Worked example with films with (11-20) faces and their density of states near the Fermi level and work function

In this example we computed the density of states near the Fermi level and work function of 16 films with (11-20) faces. Every calculation used PBEsol and was run in SIESTA 5.4.2. Before these calculations, the crystal structures had been relaxed with PBE.

| crystal | crystal structure | film | DOS within 0.2 eV of the Fermi level (states/eV per atom) | work function (eV) |
|---|---|---|---|---|
| CoCuSi4(11-20) | R-3m | 5.8 Å | 0.5 | 4.94 |
| MoP(11-20) | WC type | 14.6 Å | 0.7 | 4.57 |
| InCuAuSb(11-20) | P3m1 | 8.6 Å | 0.5 | 4.41 |
| FeSb(11-20) | NiAs type | 6.0 Å | 1.6 | 4.35 |
| FePd(11-20) | R-3m | 8.1 Å | 0.9 | 4.27 |
| MoN(11-20) | WC type | 8.6 Å | 0.6 | 4.25 |
| Mg2Sn2As3(11-20) | R3m | 6.1 Å | 0.3 | 4.22 |
| Ru(11-20) | hcp | 8.2 Å | 1.5 | 4.18 |
| MoC(11-20) | WC type | 8.8 Å | 0.5 | 4.04 |
| AlCoAg(11-20) | P3m1 | 5.6 Å | 1.0 | 4.03 |
| Al3Cu(11-20) | R-3m | 5.7 Å | 0.4 | 4.03 |
| Zn2Cu5(11-20) | R-3m | 5.3 Å | 0.3 | 4.01 |
| Nb2CN(11-20) | R-3m | 4.7 Å | 0.6 | 3.89 |
| Ti3WC4(11-20) | R-3m | 7.7 Å | 0.4 | 3.81 |
| HfWN2(11-20) | P-6m2 | 8.9 Å | 0.5 | 3.77 |
| Zr(11-20) | hcp | 8.1 Å | 1.1 | 2.51 |

We also compared the density of states near the Fermi level with the work function, but in this table the two showed no clear relation.